For 8 crystals that contain molybdenum, the effective hole mass, band gap and volume per atom were calculated with rev-vdW-DF2, using VASP. The results are given in the table below.

```
crystal    structure  hole mass (mₑ)  band gap (eV)  volume per atom (Å³)
MoSe2            R3m           0.972          0.820                 20.47
Mo4Se7S           Pm           0.978          0.785                 20.18
Hg2MoO4         C2/c           0.553          1.571                 16.52
MoTe2            R3m           1.524          0.741                 25.49
WMoS4           Pmma           0.745          0.841                 17.92
MoTeSe           R3m           1.156          0.660                 22.85
WMo3S8          Imm2           0.744          0.866                 17.88
WMo3Se3S5         Pm           0.871          0.801                 18.95
```

At the upper end of the effective hole mass values is MoTe2, with 1.524 mₑ. At the lower end is Hg2MoO4, with 0.553 mₑ. The volume per atom and the effective hole mass mostly move in the same direction. A crystal with a larger volume per atom usually also has a larger effective hole mass. Comparing MoSe2 with Mo4Se7S shows an exception. The volume per atom of MoSe2 is larger (20.47 Å³ against 20.18 Å³), while its effective hole mass is smaller (0.972 mₑ against 0.978 mₑ).